We list 12 palladium-doped crystals in the table below. Each row shows the change in volume per atom, substitution energy and distance to the site's neighbours of one crystal. These values were computed with PET-OMat-S in UPET.

```
crystal      crystal structure                                                             defect  change in volume (%)  substitution energy (eV)  mean distance to neighbours (Å)
TiN                  rock salt                                         Pd-doped, cell of 54 atoms                 0.941                     5.894                            2.320
AlP                zinc blende                                         Pd-doped, cell of 54 atoms                 0.040                     2.483                            2.384
GaP                zinc blende                                         Pd-doped, cell of 54 atoms                −0.057                     1.649                            2.355
CoSi2                     R-3m  Pd-doped, −1% biaxial strain in the (111) plane, cell of 24 atoms                 2.469                     0.671                            2.450
LaIrSi3                   I4mm                                         Pd-doped, cell of 25 atoms                 0.199                     0.661                            2.443
CuPt                      R-3m                                         Pd-doped, cell of 32 atoms                −0.110                     0.145                            2.699
TiCo2Sn                Heusler                                         Pd-doped, cell of 32 atoms                 1.339                     0.093                            2.702
CuPt7                    Fm-3m                                         Pd-doped, cell of 32 atoms                −0.126                    −0.022                            2.775
InCu4Au3Sn4               P4mm                                         Pd-doped, cell of 24 atoms                −0.965                    −0.247                            2.866
Ag                         fcc                                         Pd-doped, cell of 27 atoms                −0.612                    −0.258                            2.915
TiAu2                   I4/mmm                                         Pd-doped, cell of 27 atoms                −0.542                    −0.501                            2.813
Al6CuAg                   Pmmm                                         Pd-doped, cell of 32 atoms                 0.348                    −1.290                            2.784
```

In most cases, the crystal with the larger distance to the site's neighbours has the lower substitution energy. Pd-doped InCu4Au3Sn4 and Pd-doped Al6CuAg go against this tendency. The distance to the site's neighbours of Pd-doped InCu4Au3Sn4 is larger, at 2.866 Å against 2.784 Å. Yet its substitution energy is higher, at −0.247 eV against −1.290 eV. The mean distance to the site's neighbours is 2.781 Å for the 4 crystals that contain copper. It is 2.548 Å for all other crystals.

We consider neutral defects only. Each energy assumes that atoms are exchanged with the pure elements.